## Computed band gaps of crystals of space group P3m1 that contain carbon

For 9 crystals of space group P3m1 that contain carbon we compute the band gaps with PBE0@PBE in GPAW 26.7.0. The table gives the values. The crystal structures stem from an earlier relaxation with PBE. We take the mean atomic mass directly from the formula, not from the calculations.

<table>
<tr><th>crystal</th><th>band gap (eV)</th><th>mean atomic mass (u)</th></tr>
<tr><td>SnC3O8</td><td>3.936</td><td>23.56</td></tr>
<tr><td>Si5GeC6</td><td>3.257</td><td>23.76</td></tr>
<tr><td>Si5PbC6</td><td>1.596</td><td>34.97</td></tr>
<tr><td>SiC2</td><td>2.878</td><td>17.37</td></tr>
<tr><td>CaBe2CS</td><td>2.829</td><td>20.43</td></tr>
<tr><td>SiSnC2</td><td>2.546</td><td>42.70</td></tr>
<tr><td>ZrCdSeC</td><td>2.289</td><td>73.65</td></tr>
<tr><td>ZrSiC2</td><td>2.554</td><td>35.83</td></tr>
<tr><td>HfSiC2</td><td>2.530</td><td>57.65</td></tr>
</table>

In most cases a higher mean atomic mass comes with a smaller band gap. SnC3O8 departs from this tendency. Its mean atomic mass is higher than that of SiC2 (23.56 u against 17.37 u), but its band gap is larger (3.936 eV against 2.878 eV). SnC3O8 gives the largest band gap, 3.936 eV. At the other end, Si5PbC6 gives 1.596 eV.